For 6 crystals of space group Cmcm, the lattice parameter b and lattice parameter a were calculated with RPBE. The calculations were done in VASP. The table shows the results.

<table>
<tr><th>crystal</th><th>b (Å)</th><th>a (Å)</th></tr>
<tr><td>WB</td><td>8.540</td><td>3.194</td></tr>
<tr><td>MoB</td><td>8.566</td><td>3.173</td></tr>
<tr><td>TaB</td><td>8.761</td><td>3.310</td></tr>
<tr><td>NbB</td><td>8.790</td><td>3.317</td></tr>
<tr><td>NbP</td><td>8.951</td><td>3.208</td></tr>
<tr><td>NbC</td><td>10.358</td><td>3.134</td></tr>
</table>

There is no obvious pattern linking the lattice parameter a to the lattice parameter b in these data. Among these crystals, the lattice parameter a is largest for NbB, with 3.317 Å. It is smallest for NbC, with 3.134 Å.